# Point defects in crystals that contain cadmium: distance to the site's neighbours and change in volume per atom

The calculations used PBEsol in the unnamed code and cover 6 point defects in crystals that contain cadmium. For each, the table gives the distance to the site's neighbours and change in volume per atom.

```
crystal,crystal structure,defect,mean distance to neighbours (Å),change in volume (%)
CdSbO3,R3,"In-doped, cell of 40 atoms",2.181,-0.039
CaCdC2O6,R-3,"Lu-doped, cell of 40 atoms",2.225,1.165
Mg2ZnCdO4,P3m1,"F-doped, cell of 32 atoms",2.232,1.764
CdS,rock salt,25% Sb,2.736,4.186
Cd3As2,P4_2/nmc,"S-doped, cell of 40 atoms",2.797,0.087
ThCd2,P6/mmm,4.17% In,2.926,0.021
```

Of all crystals listed, CdS with 25% Sb has the largest change in volume per atom (4.186 %), while In-doped CdSbO3 has the smallest change in volume per atom (−0.039 %). In this table, the change in volume per atom and the distance to the site's neighbours show no clear relation.